Values of minimum direct gap, effective hole mass and electron affinity in a set of sheets that contain sulfur

Below are rev-vdW-DF2 values of minimum direct gap, effective hole mass and electron affinity for 6 sheets that contain sulfur, all calculated with CP2K. Before the property calculations, each structure was relaxed with PBE+D3(BJ).

```
crystal              form  minimum direct gap (eV)  hole mass (mₑ)  electron affinity (eV)
PtS2             3 layers                     1.11           1.088                   4.920
WS2              4 layers                     1.87           0.624                   4.192
Hf2TiS6      single layer                     0.59           0.224                   5.760
Hf3Se2S4         2 layers                     0.98           0.222                   5.279
ZrHf2Ti2S10      2 layers                     0.90           0.219                   5.838
ZrHf2Se4S2       2 layers                     0.59           0.187                   5.369
```

Crystals with a larger minimum direct gap tend to have a smaller electron affinity. Compared with ZrHf2Se4S2, ZrHf2Ti2S10 has a larger minimum direct gap (0.90 eV versus 0.59 eV) and yet a larger electron affinity (5.838 eV versus 5.369 eV).